Results table: elastic constant C44 and minimum optical phonon frequency of crystals that contain indium

For 12 crystals that contain indium, the elastic constant C44 and minimum optical phonon frequency were calculated in UPET 0.3.1 at the PET-OMat-S level and are listed below.

| crystal | structure | C44 (GPa) | min. optical phonon at Γ (cm⁻¹) |
|---|---|---|---|
| Al2InB2N5 | R3m | 90.34 | 87.3 |
| ZrInIr4 | F-43m | 80.09 | −91.5 |
| YIn2N3 | P-3m1 | 74.38 | 95.0 |
| GaIn5N6 | P-6m2 | 73.99 | −173.0 |
| InFe2Co4Si | R-3m | 65.32 | 128.3 |
| InNiCuAg | F-43m | 44.08 | 115.0 |
| Al5In3Au4 | P-42m | 28.79 | 52.0 |
| Al3In2SbAs4 | R3m | 26.55 | 33.0 |
| Sr2SmIn | Heusler | 20.04 | 45.2 |
| GaIn3Sb2As2 | R3m | 19.90 | 29.9 |
| ZrInCoAu | P4mm | 15.60 | 65.0 |
| InAu2SnSb | P3m1 | 7.44 | 42.0 |

Of all entries, InFe2Co4Si has the highest minimum optical phonon frequency at 128.3 cm⁻¹, while GaIn5N6 has the lowest at −173.0 cm⁻¹. In this set, knowing the elastic constant C44 of a crystal says little about its minimum optical phonon frequency. YIn2N3 and GaIn5N6 have nearly the same elastic constant C44 (74.38 GPa and 73.99 GPa) but clearly different minimum optical phonon frequencies (95.0 cm⁻¹ and −173.0 cm⁻¹). Reading the table: phonon frequencies listed as negative are imaginary frequencies. Where one appears, the structure is not stable in this form.